**Table of distance to the site's neighbours and substitution energy for point defects in crystals that contain magnesium**

Listed below are 13 point defects in crystals that contain magnesium with their distance to the site's neighbours and substitution energy. These are calculated values, obtained with SevenNet-0 in SevenNet 0.13.0.

| crystal | crystal structure | defect | mean distance to neighbours (Å) | substitution energy (eV) |
|---|---|---|---|---|
| MgCu2O3 | Pmmn | F-doped, cell of 48 atoms | 2.10 | -0.979 |
| Mg2ZnCdO4 | Cm | La-doped, cell of 32 atoms | 2.29 | -0.632 |
| CaMgNi4 | F-43m | Au-doped, cell of 24 atoms | 2.59 | -0.468 |
| MgZn2CdO4 | P3m1 | F-doped, cell of 32 atoms | 2.23 | -0.245 |
| MgCu2 | R-3m | Cd-doped, −1.5% biaxial strain in the (111) plane, cell of 24 atoms | 2.93 | 0.320 |
| Li2Mg3As2S | P4/mmm | Sb-doped, cell of 32 atoms | 2.91 | 0.487 |
| Mg2SnPb3S6 | P3m1 | Te-doped, cell of 36 atoms | 3.13 | 0.693 |
| Mg2Pt | I4/mcm | Tl-doped, cell of 24 atoms | 2.87 | 0.951 |
| Mg2HgSeS2 | P3m1 | Sb-doped, cell of 24 atoms | 2.73 | 1.130 |
| MgCd2Se3 | Cmc2_1 | In-doped, cell of 24 atoms | 2.68 | 1.355 |
| MgCd4O5 | C2/m | Au-doped, cell of 30 atoms | 2.37 | 2.748 |
| MgGa2O4 | spinel | Li-doped, cell of 28 atoms | 2.01 | 2.857 |
| MgF2 | P4_2/mnm | O-doped, +1.5% biaxial strain in the (001) plane, cell of 24 atoms | 2.11 | 3.963 |

As far as this table shows, the distance to the site's neighbours gives no clear indication of the substitution energy. At 3.963 eV, the substitution energy of O-doped MgF2 is the highest in the table. That of F-doped MgCu2O3, at -0.979 eV, is the lowest. F-doped MgCu2O3 and O-doped MgF2 have nearly the same distance to the site's neighbours (2.10 Å and 2.11 Å) but clearly different values of substitution energy (-0.979 eV and 3.963 eV).

All defects considered here are neutral. Their energies are given for atoms exchanged with the pure elements.